The following table reports calculated values of the formation energy, mean nearest-neighbour distance and density of states near the Fermi level for 13 crystals of space group I-4m2 that contain germanium, obtained at the PBE level in VASP. Unlike the other entries, the mean atomic mass is taken from the formula rather than from the calculations.

```
crystal    formation energy (eV/atom)  mean atomic mass (u)  mean nearest-neighbour distance (Å)  DOS within 0.2 eV of the Fermi level (states/eV per atom)
GaInGeS4                       -0.297                  55.1                                 2.49                                                        0.2
SrZnPdGe2                      -0.549                  80.9                                 2.73                                                        0.3
GaGeSbS4                       -0.194                  56.1                                 2.57                                                        0.2
LaMnCrGe2                      -0.380                  78.2                                 2.63                                                        0.9
Ge5SnPb4                        0.212                 131.1                                 2.76                                                        0.2
ScGaGeS4                       -0.788                  45.1                                 2.53                                                        0.2
WGeO4                          -1.705                  53.4                                 1.97                                                        0.1
LaGeAs                         -0.785                  95.5                                 2.80                                                        0.5
Ge4Sn                           0.037                  81.8                                 2.56                                                        0.1
ZrSi4Ge5                        0.151                  56.7                                 2.45                                                        0.3
GaGe                            0.140                  71.2                                 2.68                                                        0.5
GePb                            0.295                 139.9                                 2.98                                                        0.5
Ge4C                            0.429                  60.5                                 2.27                                                        0.1
```

At one end of the range of mean nearest-neighbour distances stands GePb with 2.98 Å, at the other WGeO4 with 1.97 Å. The data suggest that the mean atomic mass is generally higher in crystals whose mean nearest-neighbour distance is larger. One departure from the trend concerns ScGaGeS4 and Ge4C. Although the mean nearest-neighbour distance of ScGaGeS4 is larger, at 2.53 Å compared with 2.27 Å, its mean atomic mass is lower, 45.1 u against 60.5 u. Another case runs against the tendency. Although the mean nearest-neighbour distance of GaGe (2.68 Å) is larger than that of Ge4Sn (2.56 Å), its mean atomic mass, at 71.2 u, is lower than the 81.8 u found for Ge4Sn. The comparison of SrZnPdGe2 and Ge5SnPb4 is instructive: their mean nearest-neighbour distances, 2.73 Å and 2.76 Å, nearly coincide, yet their mean atomic masses of 80.9 u and 131.1 u are clearly apart.